For 15 films that contain yttrium, GPAW calculations at the HSE06@PBE level give the band gap, electron affinity and ionisation energy shown below. The structures used here were relaxed with PBE in advance.

```
crystal           crystal structure                     film  band gap (eV)  electron affinity (eV)  ionisation energy (eV)
Y2Al2SeO5(11-20)                  –  11 Å, Se at the surface          3.893                   3.750                     7.6
YInN2(100)                   P4/nmm                    6.9 Å          1.109                   3.464                     4.6
YInB2N4(010)                     Cm                    4.3 Å          1.698                   3.227                     4.9
YN(001)                   rock salt                   12.3 Å          1.346                   2.603                     3.9
YAlO3(11-20)                   R-3c                    8.0 Å          5.507                   2.148                     7.7
Y2Si2SO6(110)                     –   11 Å, S at the surface          5.421                   2.069                     7.5
KYS2(11-20)                    R-3m                    4.0 Å          4.088                   1.953                     6.0
LuYO3(11-20)                   P3m1                    3.6 Å          4.289                   1.730                     6.0
YBiO3(11-20)                   P3m1                    5.6 Å          3.495                   1.618                     5.1
Y2SO2(11-20)                  P-3m1                    7.6 Å          3.725                   1.609                     5.3
LiYNCl(11-20)                   R3m                    7.0 Å          2.892                   1.499                     4.4
YNbO4(110)                     C2/c                    9.6 Å          5.416                   1.186                     6.6
LaYO3(11-20)                   P3m1                    9.5 Å          4.173                   1.099                     5.3
Y2O3(0001)                     R-3c                   12.7 Å          3.705                   0.965                     4.7
CsKY2F8(11-20)                    –   8 Å, Cs at the surface          8.327                   0.790                     9.1
```

Band gap ranges from 1.109 eV for YInN2(100) to 8.327 eV for CsKY2F8(11-20). Crystals with a larger band gap mostly have a higher ionisation energy as well. Against this tendency, the band gap of LuYO3(11-20) exceeds that of Y2Al2SeO5(11-20) (4.289 eV against 3.893 eV), while its ionisation energy is lower: 6.0 eV against 7.6 eV. Mean band gap: 1.761 eV for the 4 crystals that contain nitrogen, 4.731 eV for the rest.